### Mean nearest-neighbour distance, surface energy, work function and band gap of films with (110) faces

Mean nearest-neighbour distance, surface energy, work function and band gap, calculated with r2SCAN in VASP, for 10 films with (110) faces. Values are below.

```
crystal       crystal structure    film  mean nearest-neighbour distance (Å)  surface energy (J/m²)  work function (eV)  band gap (eV)
CaCdAu2(110)            Heusler   7.3 Å                                 2.93                  0.674                 3.6          0.000
VWSi4(110)                 C2/m   8.8 Å                                 2.51                  2.351                 5.0          0.000
WMo2(110)                I4/mmm   4.4 Å                                 2.56                  3.034                 4.5          0.000
YAuSn(110)         half-Heusler   7.0 Å                                 2.86                  1.342                 4.1          0.000
NbP(110)                 I4_1md   7.1 Å                                 2.46                  2.275                 3.9          0.000
In4Au(110)                 Ccce  11.3 Å                                 2.80                  0.531                 4.2          0.000
TaTe4(110)               P4/mcc  13.8 Å                                 2.85                  0.195                 4.0          0.000
ZnNi(110)                P4/mmm   9.4 Å                                 2.46                  1.864                 4.5          0.000
Ac(110)                     fcc   9.8 Å                                 3.93                  0.718                 2.7          0.000
CaB6(110)                 Pm-3m   8.8 Å                                 1.85                  3.137                 5.1          0.000
```

Most crystals here follow one pattern. The larger the work function, the smaller the mean nearest-neighbour distance. A few break it. Not all pairs follow. For In4Au(110), work function is 4.2 eV and mean nearest-neighbour distance is 2.80 Å. For NbP(110), work function is 3.9 eV and mean nearest-neighbour distance is 2.46 Å. So the larger work function comes with the larger mean nearest-neighbour distance here. Mean nearest-neighbour distance runs from 1.85 Å for CaB6(110) up to 3.93 Å for Ac(110).